### How crystals that contain gallium compare in mean nearest-neighbour distance and effective hole mass

What follows are the calculated mean nearest-neighbour distance and effective hole mass of 15 crystals that contain gallium. The method was PBE+D3, and the program was CP2K.

```
crystal,mean nearest-neighbour distance (Å),hole mass (mₑ)
Ga2BP3 (P3m1),2.168,0.2
Ga2TeSe (P3m1),2.522,0.2
GaBP2 (R3m),2.074,0.3
AlGaInP3 (P3m1),2.405,0.3
Al3Ga4SbAs6 (I-4m2),2.497,0.1
GaAgH4O4 (P2/m),1.225,2.5
AlGa2InP4 (P-4m2),2.401,0.2
LiGaSe2 (P-3m1),2.653,0.4
GaInS2 (P-3m1),2.454,0.3
Ga2InBiO6 (R-3),2.042,2.2
AlGa3O6 (R3),1.920,1.5
Al3Ga2Sb4As (Imm2),2.630,0.1
Lu2AlGaO6 (C2/m),1.990,2.4
AlGaH6 (Imma),1.728,0.5
Ga6AsP5 (P3m1),2.380,0.2
```

LiGaSe2 has the largest mean nearest-neighbour distance in the table. The smallest belongs to GaAgH4O4. As a rule, the effective hole mass is smaller where the mean nearest-neighbour distance is larger. The tendency does not hold for LiGaSe2 and Ga2BP3. Of the two, LiGaSe2 has the larger mean nearest-neighbour distance, at 2.653 Å compared with 2.168 Å. But its effective hole mass of 0.4 mₑ is larger than the 0.2 mₑ of Ga2BP3. GaInS2 and Ga6AsP5 also go against the trend. GaInS2 has the larger mean nearest-neighbour distance, at 2.454 Å against 2.380 Å. Yet its effective hole mass of 0.3 mₑ is larger than the 0.2 mₑ of Ga6AsP5. These results say nothing about whether each crystal can be made. Some of them are purely theoretical.